For each of 16 phosphorus-doped crystals, the maximum gap near the Fermi level and substitution energy were calculated with r2SCAN using VASP 6.6.1 and are given in the table below.

| crystal | crystal structure | defect | max. gap near the Fermi level (eV) | substitution energy (eV) |
|---|---|---|---|---|
| Si5Ge9 | R3m | P-doped, cell of 42 atoms | 0.36 | 0.7 |
| HfTiSe2S2 | – | P-doped, sheet, cell of 36 atoms | 0.35 | 2.7 |
| MgHgSe2 | R3m | P-doped, cell of 28 atoms | 0.74 | 2.6 |
| Si3Ge2 | R-3m | P-doped, cell of 30 atoms | 0.62 | 0.5 |
| Zr3GeO8 | I-42m | P-doped, cell of 24 atoms | 1.03 | 8.2 |
| Cd5Hg2Te6Se | Imm2 | P-doped, cell of 28 atoms | 0.55 | 1.6 |
| Si7Ge | P-43m | P-doped, cell of 32 atoms | 0.52 | 0.3 |
| TiSi4C5 | R3m | P-doped, cell of 40 atoms | 1.67 | 1.1 |
| Zn3Hg2S5 | R3m | P-doped, cell of 30 atoms | 0.77 | 2.4 |
| Mg2ZnCdO4 | P3m1 | P-doped, cell of 32 atoms | 1.01 | 4.2 |
| Ga2Ag2TeS3 | C2 | P-doped, cell of 32 atoms | 1.04 | 1.6 |
| AlAgTe2 | I-42d | P-doped, cell of 32 atoms | 1.71 | 1.1 |
| Ga4SnSb2Te | I-42m | P-doped, cell of 32 atoms | 0.45 | 0.4 |
| HfSiC2 | P3m1 | P-doped, cell of 36 atoms | 1.38 | -0.7 |
| Zn2GaAgSe4 | I-42m | P-doped, cell of 32 atoms | 1.21 | 1.7 |
| Al2GaIn3N6 | Cm | P-doped, cell of 24 atoms | 0.43 | 2.6 |

The substitution energy does not follow the maximum gap near the Fermi level in any clear way here. The defects are neutral. Their energies are for atoms exchanged with the pure elements.